Computed densities of states near the Fermi level for a set of crystals that contain niobium

This entry collects the densities of states near the Fermi level of 7 crystals that contain niobium. The values are results of r2SCAN calculations performed with GPAW 26.7.0. Before these calculations, the structures were relaxed with a different method, PBEsol. The mean atomic mass is not a result of the calculations. It follows directly from the chemical formula.

```
crystal,structure,DOS within 0.2 eV of the Fermi level (states/eV per atom),mean atomic mass (u)
NbSi4Ge2C3,P3m1,0.34,38.65
TiNbC2,R-3m,0.30,41.20
Nb3V3GaGe,R3,1.44,71.74
TaNbN2,P-6m2,0.05,75.47
TaNbAsP,Imm2,0.14,94.94
NbRu2Mo,P4/mmm,1.09,97.75
Ta2Nb,P-3m1,1.23,151.60
```

Of the crystals in the table, Nb3V3GaGe has the highest density of states near the Fermi level, at 1.44 states/eV per atom, and TaNbN2 the lowest, at 0.05 states/eV per atom. The density of states near the Fermi level and the mean atomic mass do not appear to be related in any systematic way here.